**Films that contain calcium and their ionisation energy and minimum direct gap**

The table below lists the ionisation energy and minimum direct gap of 16 films that contain calcium, all calculated at the HSE06 level with VASP 6.6.1. The geometries used here are those obtained from an earlier relaxation with PBEsol.

```
crystal,crystal structure,film,ionisation energy (eV),minimum direct gap (eV)
CaF2(111),fluorite,12.5 Å,9.7,8.79
CaBr2(001),Pnnm,10.8 Å,7.3,5.51
CaTiO3(001),Pnma,5.3 Å,7.1,4.69
K3Ca3C3S2O7F3(11-20),–,"8 Å, S at the surface",6.3,4.43
Rb2CaH4(001),–,"15 Å, H at the surface",4.8,4.30
CaH2(010),Pnma,5.3 Å,4.9,4.05
Ca2SF2(11-20),–,"10 Å, Ca at the surface",5.2,3.97
Ca6Zn4S5F10(11-20),–,"10 Å, Zn at the surface",7.1,3.84
Sr4Ca6S5F10(11-20),–,"10 Å, Sr at the surface",4.6,3.62
Ca6Pb4S5F10(11-20),–,"10 Å, Pb at the surface",5.5,3.28
CaMgTe2(11-20),P3m1,11.8 Å,5.8,3.24
CaTe(001),rock salt,15.7 Å,5.1,2.45
CaLiGaAs2(11-20),P3m1,8.3 Å,4.5,1.30
Ca4Sb2Se(11-20),P-6m2,7.4 Å,3.9,1.21
CaCd2As2(11-20),P-3m1,8.7 Å,4.5,1.07
CaAgSb(010),Pnma,9.1 Å,3.9,0.87
```

No crystal in the table exceeds CaF2(111) in minimum direct gap (8.79 eV), and none falls below CaAgSb(010) (0.87 eV). In most cases, the crystal with the larger minimum direct gap of a given pair is also the one with the higher ionisation energy. Compare Rb2CaH4(001) with CaMgTe2(11-20). With 4.30 eV against 3.24 eV, Rb2CaH4(001) has a larger minimum direct gap, yet its ionisation energy of 4.8 eV is lower than the 5.8 eV of CaMgTe2(11-20). A mean minimum direct gap of 4.65 eV is found for the 6 crystals that contain fluorine, and one of 2.87 eV for the remaining crystals.